## Table of crystals of space group Fm-3m that contain oxygen: band gaps

With LDA in GPAW, the band gaps were calculated for 8 crystals of space group Fm-3m that contain oxygen. The results are listed in the table. Relaxation of the structures was done beforehand, with PBEsol. The mean atomic mass is not a result of the calculations. It follows from the formula.

| crystal | mean atomic mass (u) | band gap (eV) |
|---|---|---|
| SrCaNb2O6 | 41.0 | 0.000 |
| NaCeTi2O6 | 35.5 | 0.000 |
| SrSn2PbO6 | 62.8 | 1.330 |
| BaSrTi2O6 | 41.7 | 1.770 |
| Sr2ZrTiO6 | 41.0 | 2.407 |
| Ba2TaBiO6 | 76.1 | 2.483 |
| BaSrZr2O6 | 50.3 | 3.181 |
| BaSrHf2O6 | 67.8 | 3.530 |

Crystals with a larger band gap mostly have a higher mean atomic mass as well. This is a tendency, not a strict rule. Against this tendency, the mean atomic mass of Sr2ZrTiO6 (41.0 u) is lower than that of SrSn2PbO6 (62.8 u), although Sr2ZrTiO6 has a larger band gap (2.407 eV against 1.330 eV).